**Results for crystals of space group P6_3/mmc that contain aluminium: volume per atom and elastic constant C13**

We calculated the volume per atom and elastic constant C13 of 11 crystals of space group P6_3/mmc that contain aluminium with SevenNet-0, using SevenNet, and the results are given below.

```
crystal    volume per atom (Å³)  C13 (GPa)
AlInSe3                    25.0         43
Zr2AlC                     17.6         99
ScAlCd4O7                  14.4         96
Ta3Al3C5                   11.5        132
Ti3Al3C5                   10.8        106
Nb3Al3C5                   11.6        122
Zn2Al2O5                   10.6        105
Mg4ScAlO7                  11.6         82
AlInS3                     21.2         55
Al                         16.5         64
AlAuSe2                    24.0         47
```

At the top of the range in elastic constant C13 stood Ta3Al3C5 with 132 GPa, and at the bottom AlInSe3 with 43 GPa. On the whole, the elastic constant C13 fell as the volume per atom rose, though not in every case. Zr2AlC and Mg4ScAlO7 went against this. Zr2AlC had the larger volume per atom, 17.6 Å³ against 11.6 Å³, but its elastic constant C13, 99 GPa, was higher than the 82 GPa of Mg4ScAlO7.